# Calculated ionisation energy, band gap and electron affinity of films that contain hydrogen

We report the ionisation energy, band gap and electron affinity of 7 films that contain hydrogen. Every value results from a calculation with PBE in the unnamed plane-wave code.

| crystal | crystal structure | film | ionisation energy (eV) | band gap (eV) | electron affinity (eV) |
|---|---|---|---|---|---|
| AgHF2(10-10) | R-3m | 8.9 Å | 6.36 | 0.95 | 5.4 |
| InHO2(100) | Pmn2_1 | 13.3 Å | 6.44 | 1.53 | 4.9 |
| Cd3H2F4(111) | – | 10 Å, H at the surface | 5.60 | 2.21 | 3.4 |
| LaHS(100) | P4/nmm | 12.2 Å | 3.81 | 0.78 | 3.0 |
| CaH2(100) | Pnma | 5.9 Å | 5.50 | 3.25 | 2.3 |
| NaHClF(11-20) | R3m | 10.2 Å | 6.94 | 4.80 | 2.1 |
| RbBH4(001) | F-43m | 17.4 Å | 6.55 | 5.64 | 0.9 |

A larger band gap mostly goes with a smaller electron affinity in this set. One exception is InHO2(100): its band gap is larger than that of LaHS(100) (1.53 eV against 0.78 eV), yet its electron affinity is larger (4.9 eV against 3.0 eV). RbBH4(001) has the largest band gap in the table (5.64 eV), and LaHS(100) has the smallest band gap (0.78 eV).